**Films with (110) faces: minimum direct gap and ionisation energy**

Below are the minimum direct gap and ionisation energy of 7 films with (110) faces. All values were calculated with PBE+D3 using PySCF 2.15.1. For the geometry, we relied on structures relaxed earlier with PBEsol.

| crystal | crystal structure | film | minimum direct gap (eV) | ionisation energy (eV) |
|---|---|---|---|---|
| In2SbAs(110) | – | 9 Å, Sb at the surface | 0.673 | 4.411 |
| InAs(110) | – | 9 Å, As at the surface | 0.896 | 4.896 |
| RbBr(110) | CsCl type | 8.6 Å | 3.654 | 5.228 |
| LiCl(110) | rock salt | 7.2 Å | 5.186 | 6.901 |
| In2SbP(110) | – | 8 Å, Sb at the surface | 0.717 | 4.242 |
| InP(110) | – | 8 Å, P at the surface | 1.330 | 5.306 |
| GaP(110) | zinc blende | 9.6 Å | 1.692 | 5.312 |

None of the other crystals reaches the minimum direct gap of LiCl(110), which is 5.186 eV, and none goes below that of In2SbAs(110), which is 0.673 eV. On the whole, the minimum direct gap follows the ionisation energy upward, although some crystals may not fit the trend. Compare In2SbAs(110) with In2SbP(110). The ionisation energy is higher for In2SbAs(110) (4.411 eV against 4.242 eV), but the minimum direct gap of In2SbAs(110) is smaller (0.673 eV against 0.717 eV). With an ionisation energy of 5.228 eV for RbBr(110) and 5.312 eV for GaP(110), the two are close, yet the minimum direct gap is 3.654 eV for RbBr(110) and 1.692 eV for GaP(110).